Here we turn to 7 sheets that contain bismuth. Their effective hole mass and minimum direct gap, as calculated with GLLB-SC in GPAW, are listed in the table that follows. The starting point for these calculations was a set of structures already relaxed with r2SCAN.

| crystal | hole mass (mₑ) | minimum direct gap (eV) |
|---|---|---|
| ScBiSb2S6 | 1.0 | 2.52 |
| BaBi2Te4 | 0.9 | 2.32 |
| ScBiSb2Se6 | 1.0 | 2.09 |
| ScGeBiSe4 | 0.5 | 1.95 |
| ScGeBiTe4 | 0.5 | 1.58 |
| GeBiSbTe4 | 0.5 | 1.55 |
| GeSnBi4Te8 | 0.5 | 0.70 |

Of the crystals in the table, ScBiSb2S6 has the largest minimum direct gap, 2.52 eV, and GeSnBi4Te8 the smallest, 0.70 eV. We can see a general tendency here: where the effective hole mass is larger, the minimum direct gap is mostly larger as well.

ScBiSb2Se6 is one case that doesn't fit. Its effective hole mass of 1.0 mₑ is larger than the 0.9 mₑ of BaBi2Te4. Its minimum direct gap of 2.09 eV is smaller than the 2.32 eV of BaBi2Te4. Among the crystals, 4 contain germanium. Their minimum direct gap averages 1.45 eV, and that of the others averages 2.31 eV.